### A comparison of mean nearest-neighbour distance and formation energy across crystals of space group Cmm2 that contain tungsten

This section turns to 13 crystals of space group Cmm2 that contain tungsten, whose mean nearest-neighbour distance and formation energy were computed with r2SCAN as implemented in VASP and are listed in the table that follows.

```
crystal    mean nearest-neighbour distance (Å)  formation energy (eV/atom)
TiVW2Se8                                 2.450                      -0.531
WMoSi2Ge2                                2.619                      -0.158
V2WMoSi8                                 2.555                      -0.388
Nb2VWO8                                  1.968                      -2.663
Nb2WMoSi8                                2.633                      -0.399
TiVW2O8                                  1.926                      -2.513
Nb5W3                                    2.770                      -0.025
Ti2VWS8                                  2.333                      -1.025
TiIr2WO8                                 1.929                      -1.884
TaNbW2S8                                 2.372                      -0.813
IrRuW2O8                                 1.945                      -1.639
TiVW2S8                                  2.322                      -0.809
Zr2V3W4Mo                                2.620                       0.063
```

- Of all the crystals listed, Zr2V3W4Mo shows the highest formation energy (0.063 eV/atom), while the lowest formation energy belongs to Nb2VWO8 (-2.663 eV/atom).
- In most cases, a crystal whose mean nearest-neighbour distance is larger than that of another also has the higher formation energy of the two, though some pairs depart from this pattern.
- An exception can be seen in Nb2VWO8 compared with TiIr2WO8, since Nb2VWO8 has a larger mean nearest-neighbour distance (1.968 Å as opposed to 1.929 Å) but a lower formation energy (-2.663 eV/atom as opposed to -1.884 eV/atom).